### Crystals of space group I-42d: bulk modulus and minimum optical phonon frequency

We calculated the bulk modulus and minimum optical phonon frequency of 13 crystals of space group I-42d. The method was PBEsol. The calculations ran in VASP.

| crystal | bulk modulus (GPa) | min. optical phonon at Γ (cm⁻¹) |
|---|---|---|
| Cd2TeSe | 46.5 | 37.11 |
| MgCdTe2 | 38.8 | 39.03 |
| LiGaTe2 | 29.5 | 41.82 |
| InAlSb2 | 48.3 | 45.43 |
| MgGeAs2 | 57.2 | 62.50 |
| KGaS2 | 32.4 | 65.96 |
| LiYS2 | 33.6 | 76.40 |
| MgGeP2 | 68.7 | 98.64 |
| Mg2GeO4 | 72.7 | 100.57 |
| Al2AsP | 79.4 | 105.39 |
| LiGaS2 | 47.3 | 111.36 |
| B2TeC | 173.8 | 172.95 |
| MgGeN2 | 157.2 | 249.45 |

The minimum optical phonon frequency ranges from 37.11 cm⁻¹ for Cd2TeSe to 249.45 cm⁻¹ for MgGeN2. As a rule, a higher minimum optical phonon frequency goes with a higher bulk modulus in this table. Not every pair follows the trend. For KGaS2, the minimum optical phonon frequency is 65.96 cm⁻¹ and the bulk modulus is 32.4 GPa. For Cd2TeSe, they are 37.11 cm⁻¹ and 46.5 GPa. So KGaS2 has the higher minimum optical phonon frequency but the lower bulk modulus. LiYS2 and InAlSb2 are another exception. LiYS2 has the higher minimum optical phonon frequency, with 76.40 cm⁻¹ against 45.43 cm⁻¹. Yet its bulk modulus of 33.6 GPa is lower than that of InAlSb2, which is 48.3 GPa.